I ran PBE calculations in FLEUR for 10 crystals of space group Pmm2, and the table below gives the density of states near the Fermi level and Fermi velocity that came out of them. For the structures, I took the ones previously relaxed with PBEsol. The mean atomic mass is listed only for reference, since it follows from the formula rather than from the calculations.

| crystal | DOS within 0.2 eV of the Fermi level (states/eV per atom) | mean atomic mass (u) | mean Fermi velocity (×10⁵ m/s) |
|---|---|---|---|
| AlInSbAs | 0.398 | 84.6 | 9.345 |
| TaNbC2 | 0.805 | 74.5 | 3.485 |
| Ti2SiC | 0.570 | 34.0 | 2.365 |
| ZrHf2Al | 0.878 | 118.8 | 2.655 |
| TiNbSi2 | 0.582 | 49.2 | 4.600 |
| InBSbP | 0.448 | 69.6 | 6.652 |
| Ti2AuPd | 1.124 | 99.8 | 2.664 |
| TiMoSi2 | 0.461 | 50.0 | 5.138 |
| TaNbP2 | 0.178 | 84.0 | 3.519 |
| TiTaSi2 | 0.550 | 71.2 | 4.940 |

The highest Fermi velocity belongs to AlInSbAs and the lowest Fermi velocity belongs to Ti2SiC, with values of 9.345 ×10⁵ m/s and 2.365 ×10⁵ m/s. The density of states near the Fermi level tends to move opposite to the Fermi velocity, in the sense that crystals whose Fermi velocity is higher mostly have a lower density of states near the Fermi level. An example that does not follow the pattern is TiMoSi2, whose Fermi velocity of 5.138 ×10⁵ m/s exceeds the 3.519 ×10⁵ m/s of TaNbP2, while the density of states near the Fermi level of TiMoSi2 (0.461 states/eV per atom) is higher than that of TaNbP2 (0.178 states/eV per atom). TaNbC2 and Ti2SiC go against it too, since TaNbC2 has the higher Fermi velocity (3.485 ×10⁵ m/s against 2.365 ×10⁵ m/s) and yet its density of states near the Fermi level is higher than that of Ti2SiC (0.805 states/eV per atom against 0.570 states/eV per atom). A similar Fermi velocity does not guarantee a similar density of states near the Fermi level: TaNbC2 and TaNbP2 have Fermi velocities of 3.485 ×10⁵ m/s and 3.519 ×10⁵ m/s but densities of states near the Fermi level of 0.805 states/eV per atom and 0.178 states/eV per atom.